Each row of the table is one of 7 crystals that contain oxygen, and the columns give the Young's modulus, density, elastic constant C11 and longitudinal speed of sound. All values come from calculations with SevenNet-0, run in SevenNet 0.13.0.

```
crystal    structure  Young's modulus (GPa)  density (g/cm³)  C11 (GPa)  longitudinal speed of sound (km/s)
ScAuO2          R-3m                  89.27            7.977        174                                 4.7
Al2SnPbO6         R3                 170.73            7.017        278                                 5.7
Nb3RuO8          R-3                 178.17            6.449        317                                 6.9
Li2NbVO6         R-3                 180.84            4.089        233                                 7.4
Hf2Sb2O7       Fd-3m                 182.28            7.906        268                                 5.7
SrHf2SnO6     P4/mmm                 215.58            7.701        327                                 6.0
ZrGe2O6        P-31m                 257.80            5.670        349                                 7.7
```

Of all crystals in the table, ScAuO2 has the highest density (7.977 g/cm³) and Li2NbVO6 the lowest (4.089 g/cm³). The longitudinal speed of sound and the density tend to run in opposite directions here: a higher longitudinal speed of sound usually comes with a lower density. Not every pair follows the trend. SrHf2SnO6, whose longitudinal speed of sound is higher than that of Al2SnPbO6 (6.0 km/s versus 5.7 km/s), has a density of 7.701 g/cm³, which is higher than the 7.017 g/cm³ found for Al2SnPbO6.